Crystals of four elements compared by density of states at the Fermi level and density

Calculations with PBE in CP2K supplied the density of states at the Fermi level and density for the 10 crystals of four elements listed here. Unlike the other columns, the mean atomic mass was not calculated but derived from each formula.

```
crystal     structure  DOS at the Fermi level (states/eV per atom)  density (g/cm³)  mean atomic mass (u)
YAlInP3          I4mm                                        0.395             4.37                  53.9
Ni2PdPtSi4         Pm                                        0.380             7.97                  66.4
YAlInSb3         I4mm                                        0.473             5.87                  99.3
Ba2HfNbO6      P4/mmm                                        0.267             7.35                  64.2
NiPtSiGe           Pm                                        0.320            10.05                  88.6
Sr2TiRuO6        I4/m                                        0.221             5.64                  42.0
Ba2TiNbO6      P4/mmm                                        0.217             6.18                  51.1
Sr2TiNbO6      P4/mmm                                        0.205             5.27                  41.2
Ba2TiRuO6       Fm-3m                                        0.224             6.51                  52.0
Ca2TiNbO6      P4/mmm                                        0.204             4.20                  31.7
```

Broadly speaking, density of states at the Fermi level and mean atomic mass increase together in this table. The tendency does not hold everywhere. For YAlInP3, the density of states at the Fermi level is 0.395 states/eV per atom, above the 0.320 states/eV per atom of NiPtSiGe, but the mean atomic mass of YAlInP3, 53.9 u, is lower than that of NiPtSiGe, 88.6 u. Separating out the 6 crystals that contain oxygen gives an average density of states at the Fermi level of 0.223 states/eV per atom for this group and 0.392 states/eV per atom for all others. The density of states at the Fermi level ranges from 0.204 states/eV per atom for Ca2TiNbO6 to 0.473 states/eV per atom for YAlInSb3.